# Computed values for films with (100) faces that contain oxygen: surface energy and mean nearest-neighbour distance

With PET-OMAD-S in UPET 0.3.1, the surface energy and mean nearest-neighbour distance were calculated for 10 films with (100) faces that contain oxygen. The results are listed in the table.

```
crystal,crystal structure,film,surface energy (J/m²),mean nearest-neighbour distance (Å)
ScTaO4(100),Cmmm,10.0 Å,2.241,1.9361
WO2(100),rutile,5.0 Å,1.797,1.9493
ZrO2(100),P4_2/nmc,5.4 Å,1.772,2.0602
WSiO4(100),Cmmm,6.4 Å,1.472,1.8129
Ba2ZrO4(100),I4/mmm,8.3 Å,0.877,2.2177
Al2O3(100),C2/m,17.4 Å,0.733,1.7912
TiGeO4(100),Cmmm,13.0 Å,0.644,1.8506
AlPO4(100),I-4,5.1 Å,0.626,1.5813
TaNbO5(100),Pmn2_1,3.8 Å,0.610,1.8536
LaCuTeO(100),P4/nmm,6.3 Å,0.555,2.4248
```

At the top of the range in surface energy stands ScTaO4(100), with 2.241 J/m². At the bottom stands LaCuTeO(100), with 0.555 J/m². In this table, no clear relation is seen between mean nearest-neighbour distance and surface energy. The mean nearest-neighbour distance is almost equal for WSiO4(100) (1.8129 Å) and Al2O3(100) (1.7912 Å). The surface energy, however, is 1.472 J/m² for WSiO4(100) and 0.733 J/m² for Al2O3(100).